This table gives the minimum direct gap and ionisation energy of 8 films that contain iodine. Every value was computed with PBE0@PBE using GPAW 26.7.0. Geometries come from an earlier relaxation with PBE.

| crystal | crystal structure | film | minimum direct gap (eV) | ionisation energy (eV) |
|---|---|---|---|---|
| AgBiAsI(11-20) | P3m1 | 8.5 Å | 1.81 | 5.9 |
| Cs2SnI6(111) | Fm-3m | 20.9 Å | 1.83 | 6.8 |
| TlI(110) | rock salt | 12.6 Å | 3.50 | 6.2 |
| Tl3ICl2(11-20) | P-6m2 | 4.6 Å | 4.49 | 6.3 |
| KI(110) | CsCl type | 6.1 Å | 4.76 | 6.2 |
| CsMgICl2(11-20) | – | 7 Å, I at the surface | 5.15 | 7.1 |
| SrI2(001) | Pnma | 4.3 Å | 5.25 | 7.5 |
| KIO4(001) | I4_1/a | 9.7 Å | 5.38 | 9.5 |

Across the table, minimum direct gap mostly increases along with ionisation energy, so a higher ionisation energy tends to mean a larger minimum direct gap. For Cs2SnI6(111) (ionisation energy 6.8 eV, minimum direct gap 1.83 eV) and KI(110) (ionisation energy 6.2 eV, minimum direct gap 4.76 eV), the tendency fails: the higher ionisation energy belongs to Cs2SnI6(111), yet its minimum direct gap is smaller. Among all entries, KIO4(001) shows the largest minimum direct gap (5.38 eV) and AgBiAsI(11-20) the smallest (1.81 eV).